Below are 18 films that contain selenium. Their mean nearest-neighbour distance, work function and band gap come from PBEsol calculations run in VASP.

\begin{tabular}{lrrrrr}
\hline
crystal & crystal structure & film & mean nearest-neighbour distance (Å) & work function (eV) & band gap (eV) \\
\hline
Ni3SeS2(001) & – & 14 Å, Se at the surface & 2.25 & 4.657 & 0.00 \\
ZrSiSe(101) & P4/nmm & 13.2 Å & 2.65 & 5.041 & 0.00 \\
HfSiSe(100) & P4/nmm & 3.6 Å & 2.51 & 4.539 & 0.00 \\
PdSeS(010) & P2\_1/c & 11.5 Å & 2.26 & 4.714 & 0.00 \\
PbSe(110) & rock salt & 6.5 Å & 2.97 & 4.425 & 0.00 \\
LaSe(110) & rock salt & 6.4 Å & 2.94 & 2.475 & 0.00 \\
OsSe2(010) & Pnnm & 8.9 Å & 2.40 & 4.900 & 0.00 \\
Pb5Se3S2(100) & I4/mmm & 6.4 Å & 2.85 & 4.378 & 0.00 \\
Si4SeO7(110) & – & 12 Å, Se at the surface & 1.81 & 3.392 & 0.00 \\
ScSe(001) & – & 8 Å, Sc at the surface & 2.61 & 3.045 & 0.00 \\
Ti3Se2S(100) & – & 10 Å, S at the surface & 2.43 & 4.745 & 0.00 \\
PdSe2(001) & Pa-3 & 12.5 Å & 2.46 & 4.908 & 0.00 \\
Te6Se(10-11) & – & 15 Å, Se at the surface & 2.75 & 5.606 & 0.00 \\
TeSe(100) & C2 & 5.6 Å & 2.77 & 5.465 & 0.00 \\
Sn3Te2Se(10-10) & P-3m1 & 3.8 Å & 2.85 & 4.308 & 0.00 \\
Cu2SeBr(11-20) & R3m & 5.8 Å & 2.33 & 5.668 & 0.00 \\
LaPbSe2(110) & – & 8 Å, Pb at the surface & 2.96 & 3.675 & 0.00 \\
Hf2SeN2(10-11) & P-3m1 & 5.6 Å & 2.15 & 3.366 & 0.00 \\
\hline
\end{tabular}

The mean nearest-neighbour distance is largest for PbSe(110) (2.97 Å) and smallest for Si4SeO7(110) (1.81 Å). In this table the work function and the mean nearest-neighbour distance show no clear relation.